### Table of Debye temperature, volume per atom and elastic constant C12 for crystals that contain selenium

The table lists Debye temperature, volume per atom and elastic constant C12 for 9 crystals that contain selenium. All values were calculated at the PBEsol level with GPAW.

```
crystal             elastic Debye temperature (K)  volume per atom (Å³)  C12 (GPa)
Cd5Te4Se (R3m)                                166                32.641       33.7
SnPb2SeS2 (I4/mmm)                            230                25.759       62.5
GaTlSe2 (I4/mcm)                              173                25.234       20.8
ZnCd2SeS2 (P3m1)                              235                23.814       48.2
MgZn3Se4 (Pm-3m)                              318                18.798       49.5
HfSe (NiAs type)                              353                18.710       93.2
HfSiSe (P4/nmm)                               394                17.601       79.0
Na2Zn2SeC (P4mm)                              294                17.237       36.4
NiSe (NiAs type)                              270                14.747      130.8
```

On the whole, the volume per atom is smaller in crystals whose Debye temperature is higher. The tendency does not hold for HfSe compared with NiSe. HfSe has the higher Debye temperature, 353 K against 270 K. Its volume per atom of 18.710 Å³ is still larger than the 14.747 Å³ of NiSe. HfSiSe has the highest Debye temperature here (394 K). Cd5Te4Se has the lowest (166 K).